We calculate the minimum direct gap, mean nearest-neighbour distance and effective electron mass of 11 crystals that contain yttrium with PBE+D3(BJ) in VASP 6.6.1, and the table below gives the results. The column of mean atomic masses needs no calculation, since the formula fixes it.

```
crystal	structure	minimum direct gap (eV)	mean nearest-neighbour distance (Å)	mean atomic mass (u)	electron mass (mₑ)
YVBr2N2	R3m	1.224	2.250	54.61	5.71
YTaBr2Cl6	P1	1.697	2.420	64.24	2.22
YIO	P4/nmm	3.637	2.612	77.27	1.59
YBr3	C2/m	3.638	2.795	82.15	0.98
YAgTeSe	R3m	1.712	2.892	100.84	0.73
YInSe2S	R3m	1.737	2.707	78.75	0.61
Y2TeSeO	R3m	1.035	2.622	80.08	0.46
KYTaBiO6	P4mm	1.682	2.164	61.39	0.45
YAgH4O4	P2/m	1.710	1.253	26.48	0.43
YAlO3	P3m1	3.054	1.963	32.78	0.38
Y2Bi2Te3Se3	Cm	0.907	2.923	121.55	0.22
```

In this table, minimum direct gap and effective electron mass show no clear relation. The minimum direct gap is largest for YBr3, at 3.638 eV, and smallest for Y2Bi2Te3Se3, at 0.907 eV.